**Selected crystals of space group R3m that contain lead and their calculated densities of states near the Fermi level**

Listed below are 10 crystals of space group R3m that contain lead together with their densities of states near the Fermi level. These quantities were computed with r2SCAN, and the calculations were run in VASP 6.6.1. The atomic positions and cell shapes were taken from earlier relaxations carried out with PBEsol. Of the quantities listed, the mean atomic mass alone is taken from the formula and not from the calculations.

| crystal | DOS within 0.2 eV of the Fermi level (states/eV per atom) | mean atomic mass (u) |
|---|---|---|
| Ge9Pb | 0.07 | 86.09 |
| Ge2SnPb | 0.08 | 117.79 |
| Ge2PbC | 0.08 | 91.12 |
| SiGePb2 | 0.09 | 128.78 |
| Ge4Sn2Pb3C | 0.16 | 116.16 |
| HgPbTeSe | 0.22 | 153.59 |
| Ge5Pb4C | 0.23 | 120.40 |
| Li4Au2SnPb | 0.24 | 93.45 |
| SiGePbC | 0.35 | 79.98 |
| Si3Pb7 | 0.41 | 153.47 |

The highest density of states near the Fermi level in the table belongs to Si3Pb7, with 0.41 states/eV per atom. The lowest density of states near the Fermi level is that of Ge9Pb, with 0.07 states/eV per atom. The values given here reveal no systematic dependence of the density of states near the Fermi level on the mean atomic mass. For HgPbTeSe the mean atomic mass is 153.59 u and for Si3Pb7 it is 153.47 u, almost the same value, while the density of states near the Fermi level amounts to 0.22 states/eV per atom for the former and 0.41 states/eV per atom for the latter. Among the crystals in the table, 7 contain germanium. Their mean density of states near the Fermi level is 0.15 states/eV per atom, compared with 0.29 states/eV per atom for the remainder.